Calculated values, revTPSS in VASP: maximum atomic spin moments for 6 crystals with the Heusler structure, one row per crystal. The crystal structures had been relaxed with PBE before these calculations. The mean atomic mass is not a result of the calculations. It follows from the formula.

```
crystal	max. spin moment of an atom (μB)	mean atomic mass (u)
Mn2CdHg	3.8	105.7
CdFe2Hg	2.8	106.2
AlFeCo2	2.8	50.2
CdCo2Hg	1.5	107.7
Ta2CoW	1.2	151.2
Ta2CoMo	1.1	129.2
```

Where the maximum atomic spin moment is larger, the mean atomic mass is usually lower. The rule is not strict. I note Mn2CdHg as an exception. Against AlFeCo2, it has the larger maximum atomic spin moment (3.8 μB against 2.8 μB), while its mean atomic mass is higher (105.7 u against 50.2 u). The maximum atomic spin moment of Mn2CdHg, 3.8 μB, is the largest maximum atomic spin moment here, while that of Ta2CoMo, 1.1 μB, is the smallest maximum atomic spin moment.